For 14 crystals that contain cobalt I calculated degree of spin polarisation near the Fermi level and maximum atomic spin moment with WC. The runs were done in SIESTA, and the results are in the table. The input structures are PBEsol-relaxed. The mean atomic mass is not a calculated result. It follows directly from the formula.

```
crystal,structure,mean atomic mass (u),degree of spin polarisation (%),max. spin moment of an atom (μB)
SrCo2P2,I4/mmm,53,29,0.32
Al3Co3Ni2,P4mm,47,52,1.21
CoNi6Pt,R-3m,76,67,1.88
Mn3Co3AsP2,P-6,53,59,2.70
FeCoNi,I4mm,58,68,2.56
Co3Cu4Pt,P3m1,78,48,1.64
Co3Ag,Imm2,71,62,1.71
BaCo2As2,I4/mmm,81,27,0.33
Fe2CoNi5,Pmmm,58,55,2.75
CoCu4,C2/m,63,56,1.46
Co6Pd,C2/m,66,73,1.71
BaCoSO,Cmcm,61,54,2.28
ZnCoPb2S4,P4/mmm,83,77,1.49
Fe2CoGe,F-43m,61,15,2.61
```

I see no consistent connection between maximum atomic spin moment and degree of spin polarisation near the Fermi level in these data. FeCoNi and Fe2CoGe have nearly the same maximum atomic spin moment (2.56 μB and 2.61 μB) but clearly different degree of spin polarisation near the Fermi level (68 % and 15 %). The degree of spin polarisation near the Fermi level of ZnCoPb2S4 is the highest in the set (77 %), and that of Fe2CoGe is the lowest (15 %).